**Surface energy and mean nearest-neighbour distance for a set of films with (11-20) faces**

Listed below are 13 films with (11-20) faces together with their surface energy and mean nearest-neighbour distance, as calculated in UPET 0.3.1 at the PET-OMat-S+D3(BJ) level.

```
crystal	crystal structure	film	surface energy (J/m²)	mean nearest-neighbour distance (Å)
Al2PN(11-20)	R3m	3.4 Å	0.7	1.9323
BeO(11-20)	wurtzite	6.7 Å	1.9	1.5860
InSb(11-20)	wurtzite	7.0 Å	0.5	2.8436
ZnBe3Te2S2(11-20)	R3m	3.8 Å	0.5	2.1720
ZnS(11-20)	R3m	5.7 Å	0.7	2.2816
CaBe2As2(11-20)	P-3m1	5.7 Å	1.0	2.3548
Cd5Te4Se(11-20)	R3m	6.8 Å	0.4	2.7457
ZnCd3Te2Se2(11-20)	P3m1	11.1 Å	0.3	2.6243
MgSiN2(11-20)	P3m1	4.6 Å	1.6	1.7713
ZnCdTe2(11-20)	P3m1	4.5 Å	0.3	2.6640
Ga4InSbAs4(11-20)	R3m	6.2 Å	0.7	2.5022
CuAuI2(11-20)	P3m1	6.7 Å	0.2	2.5831
CdTe(11-20)	wurtzite	11.6 Å	0.3	2.7997
```

As a general trend, a crystal with a higher surface energy tends to have a smaller mean nearest-neighbour distance. The trend does not hold for InSb(11-20) and CuAuI2(11-20). Although the surface energy of InSb(11-20) is higher (0.5 J/m² against 0.2 J/m²), its mean nearest-neighbour distance of 2.8436 Å is larger than the 2.5831 Å of CuAuI2(11-20). The tendency fails too for Ga4InSbAs4(11-20) relative to ZnBe3Te2S2(11-20). The surface energy of Ga4InSbAs4(11-20) is higher (0.7 J/m² and 0.5 J/m² respectively), but its mean nearest-neighbour distance is larger (2.5022 Å and 2.1720 Å respectively). If we separate out the 3 crystals that contain beryllium, their mean surface energy comes to 1.1 J/m², compared with 0.6 J/m² for the rest. The surface energy ranges from 0.2 J/m² for CuAuI2(11-20) up to 1.9 J/m² for BeO(11-20).